For 12 crystals of space group P-1, the band gap on the k-point mesh and net spin moment per atom were computed at the PBE+U level with VASP. The table gives the results. A gap below 0.1 eV counts as zero.

```
crystal,gap on the k-point mesh (eV),net moment per atom (μB)
Na4CoP2O8,3.16,0.200
Ca2VPdO5,0.00,0.060
NiAg2Mo2O8,2.19,0.154
Cs4MnSn2O7,0.78,0.357
TlFeSi3O8,3.22,0.000
Sc3Mn2FeO9,1.32,0.533
Cs3VMn2O6,1.36,0.500
VCu3I6O18,0.62,0.071
K3Mn2NiO6,1.06,0.583
Y2FeGe4O12,2.20,0.211
RbV8O16,0.27,0.360
Rb2LaV2O7,1.03,0.083
```

K3Mn2NiO6 reaches the largest net spin moment per atom in the table (0.583 μB), while TlFeSi3O8 has the smallest (0.000 μB). Knowing the band gap on the k-point mesh of a crystal here says little about its net spin moment per atom. The mean net spin moment per atom is 0.493 μB for the 4 crystals that contain manganese and 0.142 μB for the remaining ones.